The table lists 18 crystals that contain zirconium with their mean nearest-neighbour distance and formation energy, calculated with SevenNet-0 in SevenNet 0.13.0. The mean atomic mass is not a result of the calculations. It follows from the formula.

| crystal | mean atomic mass (u) | mean nearest-neighbour distance (Å) | formation energy (eV/atom) |
|---|---|---|---|
| Zr2Ta3 (R-3m) | 145.1 | 2.817 | 0.12 |
| Zr3Mo3Bi2 (R32) | 122.4 | 2.810 | 0.11 |
| CaZrIn3Sn3 (P4mm) | 104.0 | 3.154 | -0.30 |
| Zr3HfSe8 (Amm2) | 90.3 | 2.764 | -1.18 |
| ZrNiGe2 (Pmn2_1) | 73.8 | 2.497 | -0.49 |
| Ba4Zr2Hf2S11O (I4/mmm) | 72.9 | 2.586 | -1.95 |
| Zr3HfS8 (R-3m) | 59.1 | 2.700 | -1.39 |
| SrZr2PbO6 (P4/mmm) | 57.3 | 2.270 | -2.82 |
| ZrHfO4 (P4/nbm) | 55.6 | 2.106 | -3.42 |
| ZrHfO4 (Pc) | 55.6 | 2.093 | -3.49 |
| ZrHfSnO6 (P3m1) | 53.8 | 2.205 | -2.75 |
| ZrHfNb2O8 (I-4) | 48.6 | 2.018 | -2.86 |
| Zr3HfO8 (Amm2) | 48.3 | 2.084 | -3.38 |
| ZrO2 (P4_2/mnm) | 41.1 | 2.130 | -3.33 |
| Zr2GeO6 (C222) | 39.0 | 1.855 | -2.62 |
| ZrTi2N3 (I4/mmm) | 38.2 | 2.119 | -1.72 |
| ZrSiO4 (Fmmm) | 30.6 | 1.744 | -2.93 |
| ZrSi3O8 (Immm) | 25.3 | 1.823 | -2.64 |

Crystals with a larger mean nearest-neighbour distance mostly have a higher formation energy as well. For ZrO2 and Zr2GeO6, the mean nearest-neighbour distance is 2.130 Å and 1.855 Å, and the formation energy is -3.33 eV/atom and -2.62 eV/atom. Here the crystal with the larger mean nearest-neighbour distance has the lower formation energy, against the tendency.

ZrHfO4 (P4/nbm) and ZrSi3O8 form a further exception: ZrHfO4 (P4/nbm) has the larger mean nearest-neighbour distance (2.106 Å against 1.823 Å), yet its formation energy of -3.42 eV/atom is lower than the -2.64 eV/atom of ZrSi3O8. The formation energy ranges from -3.49 eV/atom for ZrHfO4 (Pc) to 0.12 eV/atom for Zr2Ta3.